Crystals that contain nickel: calculated density and volume per atom

Calculated values only: density and volume per atom of 8 crystals that contain nickel, obtained with MACE 0.3.16 at the MACE-MPA-0 level. The mean atomic mass is not a calculated result. It follows directly from the formula.

| crystal | structure | density (g/cm³) | mean atomic mass (u) | volume per atom (Å³) |
|---|---|---|---|---|
| CoNiIrMo | Pmmm | 13.1 | 101 | 12.90 |
| FeNi2Pt | P4/mmm | 12.2 | 92 | 12.53 |
| Co2NiPtGe4 | Pm | 9.7 | 83 | 14.19 |
| MnFeNi5Pt | P4/mmm | 10.4 | 75 | 12.01 |
| LuNi4P2 | P4_2/mnm | 8.8 | 67 | 12.66 |
| Nb2CoNiSi2 | R-3m | 6.5 | 60 | 15.25 |
| CoNi3Si4 | Pm | 6.0 | 43 | 11.94 |
| NiSi2 | I4/mcm | 5.0 | 38 | 12.64 |

Within this set, the volume per atom cannot be read off from the mean atomic mass. The 4 crystals that contain cobalt have a mean volume per atom of 13.57 Å³. The others average 12.46 Å³.